**Films that contain magnesium and their calculated band gap, ionisation energy and electron affinity**

We list below the band gap, ionisation energy and electron affinity of 11 films that contain magnesium. None of these numbers is measured: all come from r2SCAN calculations run in the unnamed code. The atomic positions and cell shapes come from an earlier relaxation with PBEsol.

| crystal | crystal structure | film | band gap (eV) | ionisation energy (eV) | electron affinity (eV) |
|---|---|---|---|---|---|
| MgSnAs2(11-20) | R3m | 6.4 Å | 0.16 | 5.21 | 5.054 |
| MgZn4O5(100) | I-4 | 10.8 Å | 1.60 | 6.18 | 4.580 |
| Mg9Zn4Sn2O15(100) | – | 13 Å, Sn at the surface | 0.94 | 5.20 | 4.257 |
| MgCdSeS(11-20) | P3m1 | 8.3 Å | 2.86 | 6.56 | 3.696 |
| MgZn3O4(010) | Cm | 4.9 Å | 2.33 | 5.96 | 3.627 |
| MgZn2CdS4(11-20) | P3m1 | 7.8 Å | 2.98 | 6.40 | 3.421 |
| MgZnO2(11-20) | P3m1 | 6.5 Å | 2.57 | 5.86 | 3.291 |
| Mg2Zn3S5(11-20) | R3m | 5.8 Å | 3.39 | 6.34 | 2.948 |
| Mg3ZnO4(11-20) | R-3m | 6.0 Å | 2.01 | 4.95 | 2.944 |
| Mg5Se2S3(010) | Cm | 6.1 Å | 3.40 | 6.20 | 2.801 |
| MgO(10-10) | – | 12 Å, Mg at the surface | 3.72 | 5.48 | 1.759 |

The band gap ranges from 0.16 eV for MgSnAs2(11-20) up to 3.72 eV for MgO(10-10). In most of the table, the electron affinity falls as the band gap rises, so that a larger band gap tends to come with a smaller electron affinity. One exception: MgCdSeS(11-20) has a larger band gap than Mg3ZnO4(11-20) (2.86 eV against 2.01 eV), while its electron affinity is larger (3.696 eV against 2.944 eV). The mean band gap is 3.16 eV for the 4 crystals that contain sulfur and 1.90 eV for all the others.